Mean nearest-neighbour distance, formation energy and density of crystals that contain scandium

Here we compare 9 crystals that contain scandium. For each, the table gives the mean nearest-neighbour distance, formation energy and density. These were calculated with PBEsol, using GPAW.

```
crystal             mean nearest-neighbour distance (Å)  formation energy (eV/atom)  density (g/cm³)
ScCd4 (I4/m)                                       2.94                      -0.132              8.0
NaScInHg (P4/nmm)                                  3.03                      -0.285              7.2
Sc2PdSnO6 (P-6m2)                                  2.05                      -2.139              5.5
Sc2ZrAs2SeS (Pmmm)                                 2.63                      -1.328              4.9
YSc2AlN4 (P1)                                      2.14                      -1.676              4.8
ScNbSi4 (F222)                                     2.59                      -0.573              4.6
ScTe (wurtzite)                                    2.80                      -0.703              4.5
Sc6InB2Sb (P4/mmm)                                 2.48                      -0.593              4.5
Sc2O3 (R3m)                                        2.04                      -3.501              3.8
```

The formation energy and the mean nearest-neighbour distance tend to go together. A higher formation energy mostly comes with a larger mean nearest-neighbour distance. Compare ScNbSi4 with ScTe. The formation energy of ScNbSi4 is higher, -0.573 eV/atom against -0.703 eV/atom. But the mean nearest-neighbour distance of ScNbSi4 is smaller, 2.59 Å against 2.80 Å. Likewise, compare Sc6InB2Sb with Sc2ZrAs2SeS. The formation energy of Sc6InB2Sb is -0.593 eV/atom, and that of Sc2ZrAs2SeS is -1.328 eV/atom. The higher formation energy belongs to Sc6InB2Sb. The mean nearest-neighbour distance of Sc6InB2Sb is nevertheless smaller, with 2.48 Å against 2.63 Å.